### Table of gap between filled and empty levels and defect formation energy for point defects in crystals that contain oxygen

The table lists the gap between filled and empty levels and defect formation energy of 12 point defects in crystals that contain oxygen, calculated with PBE in GPAW 26.7.0.

```
crystal,crystal structure,defect,gap between filled and empty levels (eV),defect formation energy (eV)
ZrO2,P2_1/c,"O vacancy (3-fold site), cell of 23 atoms",0.6,0.949
La2CrAlO6,R-3,"Cr vacancy, cell of 39 atoms",0.0,5.085
SrCaC2O6,Pmc2_1,"Ca vacancy, cell of 39 atoms",0.0,8.833
NiN2O6,Pa-3,"Ni vacancy, cell of 35 atoms",0.0,2.640
MgZn4O5,R3m,"O vacancy (site 2 of 5), cell of 29 atoms",0.8,4.205
TaNbO5,P2_1/m,"O vacancy (site 3 of 4), cell of 27 atoms",0.2,5.624
In2Si2O7,C2/m,"Si-on-In antisite, cell of 33 atoms",0.0,0.056
MgO,rock salt,"Mg vacancy, cell of 31 atoms",0.0,8.206
SiO2,Pna2_1,"O vacancy (site 1 of 2), cell of 23 atoms",5.5,0.767
W3MoO12,P4,"W vacancy (site 3 of 3), cell of 31 atoms",0.0,16.963
MgZnO2,R-3m,"Zn-on-Mg antisite, −1.6% biaxial strain in the (0001) plane, cell of 28 atoms",2.2,2.826
AlInCdO4,R3m,"In-on-Cd antisite, cell of 28 atoms",0.0,-0.465
```

The gap between filled and empty levels and the defect formation energy vary here without a clear connection. The W vacancy in W3MoO12 has the highest defect formation energy in the table (16.963 eV). The lowest belongs to the In-on-Cd antisite in AlInCdO4 (-0.465 eV).